For 8 crystals that contain copper, the mean nearest-neighbour distance and density were obtained from r2SCAN calculations carried out with VASP, and the results are collected in the following table.

| crystal | structure | mean nearest-neighbour distance (Å) | density (g/cm³) |
|---|---|---|---|
| InCuAg2 | P3m1 | 2.7446 | 9.343 |
| Cu2AgSn | Heusler | 2.7299 | 9.375 |
| CdCu2PbTe4 | I-42m | 2.6592 | 6.380 |
| AlCuAgPd | F-43m | 2.6479 | 8.854 |
| CsCu4Se3 | P4/mmm | 2.5888 | 6.128 |
| Al3Ni2Cu3Pd4 | P3m1 | 2.4791 | 8.647 |
| CsCu4S3 | P4/mmm | 2.4730 | 5.320 |
| Cu2S | antifluorite | 2.3947 | 6.250 |

At the upper end of the range of mean nearest-neighbour distances stands InCuAg2 with 2.7446 Å, and at the lower end Cu2S with 2.3947 Å. A larger mean nearest-neighbour distance is usually accompanied by a higher density in this table.

Not every crystal fits. InCuAg2 has a larger mean nearest-neighbour distance than Cu2AgSn (2.7446 Å against 2.7299 Å), but a lower density (9.343 g/cm³ against 9.375 g/cm³). For Al3Ni2Cu3Pd4 the mean nearest-neighbour distance is 2.4791 Å and for CsCu4S3 it is 2.4730 Å, nearly the same value, but the density is 8.647 g/cm³ for the former and 5.320 g/cm³ for the latter.